The table lists 9 point defects in crystals that contain gallium with their maximum shift of a host atom and outward shift of the neighbours. Every value comes from my PBE calculations in GPAW.

```json
[
  {"crystal": "LiGaSe2", "crystal structure": "R3m", "defect": "Se vacancy (next to 3 Ga and 1 Li), cell of 27 atoms", "max. shift of a host atom (Å)": 2.242, "mean outward shift of neighbours (Å)": -0.13},
  {"crystal": "Ga", "crystal structure": "Cmce", "defect": "Ga vacancy, cell of 31 atoms", "max. shift of a host atom (Å)": 0.831, "mean outward shift of neighbours (Å)": -0.24},
  {"crystal": "Sr2GaIn2Pb", "crystal structure": "P3m1", "defect": "Pb vacancy, cell of 23 atoms", "max. shift of a host atom (Å)": 0.657, "mean outward shift of neighbours (Å)": -0.65},
  {"crystal": "Ga2BAs3", "crystal structure": "Imm2", "defect": "As vacancy (next to 1 B), cell of 29 atoms", "max. shift of a host atom (Å)": 0.589, "mean outward shift of neighbours (Å)": 0.43},
  {"crystal": "TaNbGa6", "crystal structure": "C2/m", "defect": "Ga vacancy (next to 8 Ga, 1 Nb and 3 Ta), cell of 23 atoms", "max. shift of a host atom (Å)": 0.184, "mean outward shift of neighbours (Å)": -0.08},
  {"crystal": "GaCuSeS", "crystal structure": "I2_12_12_1", "defect": "S-on-Se antisite, cell of 32 atoms", "max. shift of a host atom (Å)": 0.156, "mean outward shift of neighbours (Å)": -0.10},
  {"crystal": "GaInCu2S4", "crystal structure": "I-4", "defect": "Cu vacancy (site 1 of 2), cell of 31 atoms", "max. shift of a host atom (Å)": 0.076, "mean outward shift of neighbours (Å)": -0.04},
  {"crystal": "Al5GaAs6", "crystal structure": "Cm", "defect": "Ga-on-Al antisite (site 2 of 5), cell of 36 atoms", "max. shift of a host atom (Å)": 0.017, "mean outward shift of neighbours (Å)": 0.01},
  {"crystal": "Ga3InAs4", "crystal structure": "P-43m", "defect": "As-on-In antisite, cell of 32 atoms", "max. shift of a host atom (Å)": 0.013, "mean outward shift of neighbours (Å)": -0.01}
]
```

As far as I can see, outward shift of the neighbours tends to drop as maximum shift of a host atom rises in this set. The As vacancy in Ga2BAs3 and the Cu vacancy in GaInCu2S4 don't fit the trend. Although the As vacancy in Ga2BAs3 has the larger maximum shift of a host atom (0.589 Å versus 0.076 Å), its outward shift of the neighbours is larger: 0.43 Å against −0.04 Å. I get the largest maximum shift of a host atom for the Se vacancy in LiGaSe2 (2.242 Å) and the smallest maximum shift of a host atom for the As-on-In antisite in Ga3InAs4 (0.013 Å).